Listed here are the surface energy and mean nearest-neighbour distance of 14 films with (010) faces that contain oxygen. All values were obtained from CHGNet 0.3.0 calculations run in the chgnet package.

| crystal | crystal structure | film | surface energy (J/m²) | mean nearest-neighbour distance (Å) |
|---|---|---|---|---|
| Sr2PdO3(010) | Immm | 6.0 Å | 0.7 | 2.20 |
| CsO(010) | Immm | 12.7 Å | 0.0 | 2.19 |
| Na2CoSnO4(010) | C2/m | 7.9 Å | 0.7 | 2.10 |
| HfWO4(010) | Cmmm | 14.0 Å | 0.7 | 2.04 |
| LaTaO4(010) | Cmc2_1 | 22.0 Å | 0.6 | 2.03 |
| HfO2(010) | P2_1/c | 7.7 Å | 1.8 | 2.02 |
| ZrO2(010) | P2_1/c | 5.2 Å | 1.6 | 2.01 |
| TiRuO4(010) | Cmmm | 13.3 Å | 0.4 | 1.92 |
| MgZnO2(010) | Pmc2_1 | 5.6 Å | 1.1 | 1.91 |
| HfTiO4(010) | Pc | 10.0 Å | 1.1 | 1.90 |
| ZrTiO4(010) | P2_1/m | 7.7 Å | 0.4 | 1.87 |
| TiO2(010) | Pbca | 4.6 Å | 0.6 | 1.83 |
| MgV2O6(010) | C2/m | 3.5 Å | 0.2 | 1.75 |
| LaBO3(010) | P2_1/m | 10.3 Å | 0.8 | 1.58 |

No clear relation between surface energy and mean nearest-neighbour distance is seen in this table. The highest surface energy in the table is found for HfO2(010) (1.8 J/m²), and the lowest surface energy for CsO(010) (0.0 J/m²).